Listed below are the effective hole mass, minimum optical phonon frequency and density of 8 crystals that contain nitrogen, as obtained from calculations at the r2SCAN+D3(BJ)-ATM level with the unnamed code.

| crystal | structure | hole mass (mₑ) | min. optical phonon at Γ (cm⁻¹) | density (g/cm³) |
|---|---|---|---|---|
| GaN | wurtzite | 0.44 | 142.34 | 6.15 |
| Sc4InN5 | I4/m | 0.46 | 173.21 | 5.25 |
| Al3InN4 | P3m1 | 0.76 | 97.64 | 4.53 |
| ScBN2 | R-3m | 0.50 | −536.22 | 4.19 |
| MgGeN2 | I-42d | 0.59 | 258.97 | 4.45 |
| AlCdNO | Pmc2_1 | 1.06 | 70.53 | 5.56 |
| CaAlNO | Pmc2_1 | 1.21 | 130.06 | 3.05 |
| ScIn5N6 | P31m | 0.43 | 92.85 | 6.37 |

Among the crystals in the table, MgGeN2 has the highest minimum optical phonon frequency, at 258.97 cm⁻¹, and ScBN2 has the lowest minimum optical phonon frequency, at −536.22 cm⁻¹. No clear relation between effective hole mass and minimum optical phonon frequency is apparent in this table. Taking separately the 3 crystals that contain scandium, one finds a mean minimum optical phonon frequency of −90.05 cm⁻¹ for them and of 139.91 cm⁻¹ for the rest. The phonon frequencies are tabulated with imaginary values given as negative numbers. Any such value means that the structure, in this form, is not stable.